### Calculated substitution energy and density of states near the Fermi level of cadmium-doped crystals

This table contains the substitution energy and density of states near the Fermi level of 12 cadmium-doped crystals. All values were obtained from calculations with PBEsol in GPAW 26.7.0.

| crystal | crystal structure | defect | substitution energy (eV) | DOS within 0.4 eV of the Fermi level (states/eV per atom) |
|---|---|---|---|---|
| Al2CuIr | Cmme | Cd-doped, +1.2% biaxial strain in the (010) plane, cell of 32 atoms | 1.6 | 0.089 |
| AlMoB | Cmcm | Cd-doped, cell of 30 atoms | 1.5 | 0.228 |
| NaGa4 | I4/mmm | Cd-doped, cell of 25 atoms | 1.1 | 0.265 |
| LiAuSn2 | P-3m1 | Cd-doped, cell of 36 atoms | 0.7 | 0.344 |
| NbZn3 | Cu3Au type | Cd-doped, cell of 32 atoms | 0.6 | 0.360 |
| Al | I4/mmm | Cd-doped, cell of 36 atoms | 0.5 | 0.418 |
| BaGa2 | P4/nmm | Cd-doped, cell of 24 atoms | 0.5 | 0.353 |
| MgZnAg6 | P4/mmm | Cd-doped, cell of 32 atoms | 0.5 | 0.281 |
| In2SbP | R3m | Cd-doped, cell of 28 atoms | 0.4 | 0.133 |
| MgIn2 | I4/mmm | Cd-doped, cell of 27 atoms | 0.2 | 0.431 |
| In2Au3Pd6Bi | I4/mmm | Cd-doped, cell of 24 atoms | -0.2 | 0.416 |
| Li3Mg2 | P3m1 | Cd-doped, cell of 40 atoms | -0.6 | 0.435 |

The substitution energy ranges from -0.6 eV for Cd-doped Li3Mg2 to 1.6 eV for Cd-doped Al2CuIr. In most cases, a higher density of states near the Fermi level is accompanied by a lower substitution energy. Cd-doped LiAuSn2 departs from this tendency: its density of states near the Fermi level is higher than that of Cd-doped In2SbP (0.344 states/eV per atom against 0.133 states/eV per atom), yet its substitution energy is higher (0.7 eV against 0.4 eV). Another case of this kind concerns Cd-doped NbZn3 and Cd-doped MgZnAg6. Of the two, Cd-doped NbZn3 has the higher density of states near the Fermi level, 0.360 states/eV per atom as opposed to 0.281 states/eV per atom, whereas its substitution energy is higher: 0.6 eV against 0.5 eV for Cd-doped MgZnAg6. Separating the 3 crystals that contain aluminium from the remainder gives mean values of the substitution energy of 1.2 eV and 0.4 eV, respectively.

All defects are neutral, and their energies refer to the exchange of atoms with the pure elements.